**Mean nearest-neighbour distance and density for a set of crystals that contain carbon**

We calculated the mean nearest-neighbour distance and density of 9 crystals that contain carbon with optB86b-vdW, using VASP 6.6.1. The results are given in the table. Unlike the other columns, the mean atomic mass comes from the formula, not from the calculations.

```
crystal  structure  mean atomic mass (u)  mean nearest-neighbour distance (Å)  density (g/cm³)
WC         WC type                  97.9                                 2.20            15.52
Ta3CN2        Amm2                  97.1                                 2.10            13.82
Hf4CN3        C2/m                  96.0                                 2.26            13.57
ZrHfCN        P2/m                  73.9                                 2.30            10.04
V2W3C5       P-6m2                  71.3                                 2.16            11.84
TiWPC        P-6m2                  68.7                                 2.24             9.16
WMo2C3         R32                  68.6                                 2.20            10.97
SiGe2C       P-4m2                  46.3                                 2.16             4.64
ZrTiC2        P2/m                  40.8                                 2.19             5.66
```

WC has the highest density, at 15.52 g/cm³, and SiGe2C the lowest, at 4.64 g/cm³. There is a tendency for the mean atomic mass to increase with the density. An exception is V2W3C5. Its density is higher than that of ZrHfCN (11.84 g/cm³ against 10.04 g/cm³), but its mean atomic mass is lower: 71.3 u against 73.9 u. The atoms of ZrHfCN are heavier than those of V2W3C5, yet ZrHfCN is less dense. The reason is the space they occupy. The volume per atom is 12.23 Å³ for ZrHfCN and 10.00 Å³ for V2W3C5.